### Table of minimum direct gaps: crystals of space group R-3m that contain oxygen

Calculated with r2SCAN in GPAW, the minimum direct gaps of 16 crystals of space group R-3m that contain oxygen are collected in the table below. Unlike the other columns, the mean atomic mass follows directly from the formula.

```
crystal     mean atomic mass (u)  minimum direct gap (eV)
Sr3Ta2O8                    57.9                    4.878
AlAgO2                      41.7                    2.439
Cs2CdSe2O6                  57.5                    4.492
BiOF                        81.3                    3.619
K2CdSe2O6                   40.4                    4.668
Rb2CdSe2O6                  48.8                    4.707
SnSiO4                      35.1                    3.593
HfTiO4                      48.4                    2.207
CoAgO2                      49.7                    0.684
Ba2HgB2O6                   53.9                    2.308
K2SrC2O6                    26.0                    4.504
HfSiO4                      45.1                    2.190
BaMgC2O6                    28.2                    4.800
AlCuO2                      30.6                    2.861
Y4Zr3HfO14                  46.9                    3.483
CuAg7O4                     73.6                    0.269
```

Sr3Ta2O8 has the largest minimum direct gap, 4.878 eV, while CuAg7O4 has the smallest, 0.269 eV. Across the table, the minimum direct gap says little about the mean atomic mass. Down the group, the minimum direct gap goes up and down: K2CdSe2O6 4.668 eV, Rb2CdSe2O6 4.707 eV, Cs2CdSe2O6 4.492 eV.